Consider the 11 crystals that contain nickel in the table below, whose longitudinal speed of sound, density and maximum zone-centre phonon frequency without LO shift have been obtained from MACE-MPA-0 calculations run in MACE.

```
crystal,longitudinal speed of sound (km/s),density (g/cm³),"max. phonon at Γ, no LO shift (cm⁻¹)"
In2NiCuAg4 (Pmm2),3.5,9.46,166.31
Ni2CuSn (Ama2),4.7,9.31,226.12
CoNi2Pt (P2/m),5.4,12.45,259.79
MnFeNi9Pt (P4mm),5.8,9.94,257.79
Fe2Ni5 (C2/m),5.9,8.55,244.18
Co2NiRh (Pmm2),6.0,9.74,252.21
NbNi6Mo (P-6m2),6.0,9.22,235.79
CoNiIrSi6 (Imm2),6.0,6.32,381.76
MnFe2Ni5 (Cmmm),6.1,8.43,280.38
NbNiSi (half-Heusler),6.4,6.60,296.17
Ti4Ni3PtSi4 (Pm),6.5,6.80,377.78
```

The maximum zone-centre phonon frequency without LO shift and the longitudinal speed of sound tend to rise together: where the maximum zone-centre phonon frequency without LO shift is higher, the longitudinal speed of sound is usually higher too. A case that runs against it is CoNi2Pt, whose maximum zone-centre phonon frequency without LO shift of 259.79 cm⁻¹ exceeds the 235.79 cm⁻¹ of NbNi6Mo, while its longitudinal speed of sound of 5.4 km/s is lower than the value for NbNi6Mo, 6.0 km/s.